**Density and lattice parameter c for a set of crystals of space group R32 that contain gold**

This table holds 6 crystals of space group R32 that contain gold. Each row gives the density and lattice parameter c, calculated with PBE in VASP.

```
crystal      density (g/cm³)  c (Å)
Fe3Au3O8                 8.5   9.80
CuAu5                   16.9  14.37
Mg5Au                    4.3  14.81
Ba2Au3Bi3O8              9.7  11.34
Ca2Au3Sb3O8              7.9  10.98
Ag2Au3Bi                13.9  13.82
```

Compare the density with the lattice parameter c. No clear trend links them in this set. Measured volumes are usually slightly smaller than those from PBE. So the densities from PBE are slightly too low.